The 8 crystals that contain oxygen in the table below are compared by their effective electron mass, volume per atom, band gap and density. Every entry is a calculated value, obtained with PBEsol as implemented in Quantum ESPRESSO.

```
crystal     structure  electron mass (mₑ)  volume per atom (Å³)  band gap (eV)  density (g/cm³)
Na8S3O          Pm-3m                0.29                20.676          2.045              2.0
CsCuO          I4/mmm                0.36                23.454          0.946              5.0
Ca2MgSO6        Fm-3m                0.49                 9.852          2.912              3.9
SrO         CsCl type                0.49                14.610          2.722              5.9
LiAlO2           R-3m                0.52                 8.064          6.341              3.4
Ba2TaBiO6       Fm-3m                0.70                15.734          2.605              8.0
Ba3Sc2O5F2     I4/mmm                0.73                15.671          3.976              5.5
Ti3SiO8          P3m1                1.26                22.267          3.392              1.9
```

As a rule, though not without exceptions, the effective electron mass rises with the band gap. The tendency does not hold everywhere. For Ca2MgSO6, the band gap is 2.912 eV, above the 2.605 eV of Ba2TaBiO6, but the effective electron mass of Ca2MgSO6, 0.49 mₑ, is smaller than that of Ba2TaBiO6, 0.70 mₑ.

LiAlO2 and Ti3SiO8 form another exception: LiAlO2 has the larger band gap (6.341 eV against 3.392 eV), yet its effective electron mass of 0.52 mₑ is smaller than the 1.26 mₑ of Ti3SiO8. The spread in band gap is bounded by CsCuO, at 0.946 eV, and LiAlO2, at 6.341 eV.